Calculated work function and maximum atomic spin moment of films that contain nickel

This table lists 9 films that contain nickel together with their work function and maximum atomic spin moment, each computed with PBEsol as implemented in VASP.

| crystal | crystal structure | film | work function (eV) | max. spin moment of an atom (μB) |
|---|---|---|---|---|
| Ni2Pd(11-20) | CdI2 type | 6.5 Å | 4.674 | 0.8 |
| Al13Co6Ni3Pt2Ir6(110) | – | 8 Å, Pt at the surface | 4.860 | 1.2 |
| FeCo2Ni(110) | P4/mmm | 6.9 Å | 4.744 | 2.9 |
| CoNi(11-20) | WC type | 7.4 Å | 4.546 | 1.9 |
| Ni3Cu(111) | Cu3Au type | 10.1 Å | 5.154 | 0.5 |
| Ni2Au5Pd3(11-20) | – | 7 Å, Ni at the surface | 5.051 | 0.8 |
| Ni4Pd(001) | C2/m | 15.9 Å | 4.741 | 0.8 |
| CoNi2Pt3(110) | P4/mmm | 5.7 Å | 5.363 | 2.0 |
| CoNi4(100) | C2/m | 10.6 Å | 4.901 | 1.8 |

Comparison of the work function with the maximum atomic spin moment reveals no consistent trend across these crystals. Of the crystals considered, CoNi2Pt3(110) has the largest work function, at 5.363 eV, whereas CoNi(11-20) has the smallest, at 4.546 eV.